**Table of electron affinity and ionisation energy for films that contain germanium**

This entry covers 10 films that contain germanium. Their electron affinity and ionisation energy were calculated with PW91, using VASP. The crystal structures had been relaxed with PBEsol before these calculations.

| crystal | crystal structure | film | electron affinity (eV) | ionisation energy (eV) |
|---|---|---|---|---|
| Sr2Ca2SiGe(100) | Pmn2_1 | 7.4 Å | 2.96 | 3.011 |
| Si3Ge(11-20) | R3m | 3.9 Å, H-capped | 2.97 | 5.110 |
| SiGe(110) | zinc blende | 7.9 Å, H-capped | 3.39 | 4.651 |
| SiGe3(11-20) | P3m1 | 9.9 Å, H-capped | 3.44 | 4.586 |
| SiGeSn2(11-20) | R3m | 6.4 Å, H-capped | 3.70 | 4.786 |
| GeTe(10-10) | NiAs type | 7.4 Å | 4.16 | 4.254 |
| Ge2SnTe2Se(010) | Cm | 6.3 Å | 4.24 | 4.661 |
| Cs2GeCl6(111) | Fm-3m | 17.7 Å | 4.28 | 6.592 |
| HgGeSe2(100) | Pmn2_1 | 7.8 Å | 5.01 | 5.446 |
| GeSnO4(010) | P2_1/c | 7.0 Å | 6.28 | 8.147 |

The largest electron affinity here is 6.28 eV, for GeSnO4(010). The smallest is 2.96 eV, for Sr2Ca2SiGe(100). Where the electron affinity is larger, the ionisation energy is mostly higher too. GeTe(10-10) has a larger electron affinity than Si3Ge(11-20), at 4.16 eV against 2.97 eV. Yet its ionisation energy is lower, at 4.254 eV against 5.110 eV. A similar electron affinity does not mean a similar ionisation energy. Sr2Ca2SiGe(100) has 2.96 eV and 3.011 eV, while Si3Ge(11-20) has 2.97 eV and 5.110 eV.